## Estimated Vickers hardness, Poisson's ratio and Debye temperature for a set of crystals of three elements

The table below lists the estimated Vickers hardness, Poisson's ratio and Debye temperature of 9 crystals of three elements, calculated with MACE-MPA-0+D3(BJ) in MACE 0.3.16.

| crystal | structure | estimated Vickers hardness (GPa) | Poisson's ratio | elastic Debye temperature (K) |
|---|---|---|---|---|
| In3AsP2 | P6_3mc | 4 | 0.3282 | 250.7 |
| Ga5InAs6 | P3m1 | 5 | 0.3080 | 277.1 |
| Ga2SbP | Pmc2_1 | 6 | 0.2802 | 310.5 |
| AlGa4As5 | I-4m2 | 6 | 0.2951 | 317.8 |
| Al8As5P3 | P2 | 6 | 0.3219 | 407.6 |
| Al5InP6 | P31m | 6 | 0.3118 | 450.6 |
| Ge3Sn3N8 | Imm2 | 15 | 0.2886 | 552.6 |
| Si3GeC4 | P-43m | 22 | 0.2160 | 911.0 |
| GaB3N4 | P-43m | 30 | 0.2318 | 1133.0 |

The highest Poisson's ratio in the table belongs to In3AsP2 and the lowest Poisson's ratio to Si3GeC4. On the whole, the estimated Vickers hardness falls as the Poisson's ratio rises: where the Poisson's ratio is higher, the estimated Vickers hardness is mostly lower. Not every pair fits. Take Al8As5P3 (Poisson's ratio 0.3219, estimated Vickers hardness 6 GPa) and Ga5InAs6 (Poisson's ratio 0.3080, estimated Vickers hardness 5 GPa): Al8As5P3 has the higher Poisson's ratio, yet its estimated Vickers hardness is higher. The 4 crystals that contain arsenic have a mean Poisson's ratio of 0.3133, the others one of 0.2657.